This table holds density and maximum zone-centre phonon frequency without LO shift for 16 crystals that contain bismuth, each obtained from SevenNet-0 calculations run in SevenNet.

| crystal | density (g/cm³) | max. phonon at Γ, no LO shift (cm⁻¹) |
|---|---|---|
| GaBiO4 (P3_121) | 5.896 | 653.4 |
| Sr2NbBiO6 (Pmm2) | 5.408 | 747.3 |
| GaBiO3 (I4/mcm) | 9.166 | 672.3 |
| KCaBi (P4/nmm) | 3.800 | 164.5 |
| Ba2SrCaAg4Bi4 (C2/m) | 7.308 | 121.5 |
| Sc2RuBiO6 (R3) | 6.478 | 545.9 |
| Sc2AlBiO6 (P-6m2) | 5.300 | 835.9 |
| BaMnBiP (I4/mmm) | 6.457 | 232.0 |
| AlGaBi2 (P-4m2) | 6.360 | 257.7 |
| Li2TaBiO6 (R3) | 7.237 | 727.8 |
| Ba2BiSbS6 (C2/m) | 4.803 | 307.6 |
| NbPb2BiO6 (Pmm2) | 7.628 | 798.1 |
| AlInBiAs (Pm) | 5.694 | 285.1 |
| TaPb2BiO6 (Fm-3m) | 9.326 | 773.6 |
| BiAsO4 (I-4) | 3.859 | 777.0 |
| ScSn2BiO6 (Imm2) | 6.239 | 662.9 |

TaPb2BiO6 has the highest density in the table, 9.326 g/cm³, and KCaBi the lowest, 3.800 g/cm³. No clear relation between maximum zone-centre phonon frequency without LO shift and density appears in this table. With maximum zone-centre phonon frequencies without LO shift of 672.3 cm⁻¹ and 662.9 cm⁻¹, GaBiO3 and ScSn2BiO6 are almost equal in maximum zone-centre phonon frequency without LO shift, while their densities of 9.166 g/cm³ and 6.239 g/cm³ differ clearly.